SIESTA calculations at the LDA level were carried out for 17 films that contain selenium, and the resulting band gap and electron affinity are tabulated below. Prior to these calculations, all structures were relaxed using r2SCAN.

| crystal | crystal structure | film | band gap (eV) | electron affinity (eV) |
|---|---|---|---|---|
| Pb4TeSeS2(100) | C2/m | 21.1 Å | 0.6 | 4.59 |
| Cd5Se2S3(100) | I-4m2 | 4.2 Å | 2.1 | 4.00 |
| Li3AlGa2Se3S3(010) | Cm | 5.5 Å | 1.5 | 3.58 |
| CdHgSeS(11-20) | P3m1 | 4.2 Å | 2.0 | 4.02 |
| Mg2SeS(110) | P4/mmm | 13.3 Å | 2.1 | 3.40 |
| Ge4SnTe4Se(11-20) | R3m | 6.3 Å | 0.7 | 4.47 |
| GeSnSeS(11-20) | R3m | 4.0 Å | 1.1 | 3.82 |
| Mg3HgSe2S2(11-20) | P3m1 | 6.2 Å | 2.2 | 3.70 |
| Cd2Pb3Se5(010) | C2/m | 6.0 Å | 1.1 | 3.82 |
| ZnCdSeS(010) | Pmc2_1 | 14.1 Å | 1.4 | 4.50 |
| Ga2SeS(100) | Pmn2_1 | 9.3 Å | 1.1 | 4.25 |
| ZnCd4Te4Se(11-20) | R3m | 4.5 Å | 2.1 | 3.57 |
| IrSnSe(100) | P2_1/c | 11.8 Å | 0.2 | 4.17 |
| Sr2SeS(110) | P4/mmm | 12.4 Å | 2.5 | 1.90 |
| Pb2TeSe(110) | P4mm | 9.5 Å | 0.6 | 4.28 |
| Zn2CdHg3Se3S3(10-10) | P31m | 6.2 Å | 1.9 | 4.03 |
| Sc2GeTe3Se(010) | Imm2 | 14.5 Å | 0.3 | 4.44 |

The electron affinity ranges from 1.90 eV for Sr2SeS(110) to 4.59 eV for Pb4TeSeS2(100). Crystals with a larger band gap tend to have a smaller electron affinity. Against this trend, the electron affinity of ZnCdSeS(010) (4.50 eV) is larger than that of IrSnSe(100) (4.17 eV), even though the band gap of ZnCdSeS(010) (1.4 eV) is larger than that of IrSnSe(100) (0.2 eV).